# Point defects in crystals that contain palladium: defect formation energy and density of states near the Fermi level

Using VASP with r2SCAN+D3(BJ), the defect formation energy and density of states near the Fermi level were calculated for 6 point defects in crystals that contain palladium. The table shows the results.

```
crystal     crystal structure                                     defect  defect formation energy (eV)  DOS within 0.4 eV of the Fermi level (states/eV per atom)
Nb2PdS3O3                  Cm  O vacancy (site 2 of 3), cell of 26 atoms                          3.11                                                       0.14
TaNbPdS6                   Cm  S vacancy (site 1 of 6), cell of 26 atoms                          2.81                                                       0.25
Ta2PdSe3S3                 Cm  S vacancy (site 3 of 3), cell of 26 atoms                          2.71                                                       0.17
PdBi2                  I4/mmm        Bi-on-Pd antisite, cell of 27 atoms                          2.62                                                       0.41
PdPt5Se12                C2/m          Pt interstitial, cell of 37 atoms                          1.58                                                       0.31
PdF5                     C2/c  F vacancy (site 2 of 3), cell of 35 atoms                         −0.09                                                       0.84
```

On the whole, the defect formation energy is lower where the density of states near the Fermi level is higher. The S vacancy in TaNbPdS6 goes against this tendency. Its density of states near the Fermi level is higher than that of the S vacancy in Ta2PdSe3S3 (0.25 states/eV per atom against 0.17 states/eV per atom), yet its defect formation energy, 2.81 eV, is higher than the 2.71 eV of the S vacancy in Ta2PdSe3S3. Averaged over the 3 crystals that contain sulfur, the defect formation energy is 2.88 eV, compared with 1.37 eV for the rest.